Calculations with MACE-MPA-0 in MACE 0.3.16 gave the Poisson's ratio, Young's modulus and volume per atom of 11 crystals of space group Pmm2 that contain gold, which the table reports.

| crystal | Poisson's ratio | Young's modulus (GPa) | volume per atom (Å³) |
|---|---|---|---|
| In3Au3Sb2 | 0.43 | 23 | 26.25 |
| CuAu2Pd3Sn2 | 0.42 | 57 | 17.12 |
| Ag2AuSn | 0.40 | 42 | 19.52 |
| CoAgAu2 | 0.39 | 79 | 16.54 |
| InCuAgAu | 0.39 | 54 | 17.73 |
| Sc2GaAuGe2 | 0.36 | 77 | 18.67 |
| Ni2AgAu | 0.35 | 119 | 14.66 |
| LaCeAu2Bi2Sb2 | 0.30 | 71 | 26.93 |
| FeCo2Ni4Au | 0.30 | 223 | 12.03 |
| CeAuBiSb | 0.29 | 77 | 26.14 |
| CsRb5Au2Ge8 | 0.29 | 23 | 34.57 |

Ordering the crystals by Young's modulus shows that the volume per atom is generally smaller where the Young's modulus is higher. The tendency does not hold for LaCeAu2Bi2Sb2 compared with Ag2AuSn. Although the Young's modulus of LaCeAu2Bi2Sb2 is higher, at 71 GPa against 42 GPa, its volume per atom of 26.93 Å³ is larger than the 19.52 Å³ of Ag2AuSn. Likewise, CeAuBiSb has a higher Young's modulus than InCuAgAu (77 GPa against 54 GPa) and still shows a larger volume per atom (26.14 Å³ against 17.73 Å³). The 3 crystals that contain antimony have a mean volume per atom of 26.44 Å³, the others a mean of 18.86 Å³.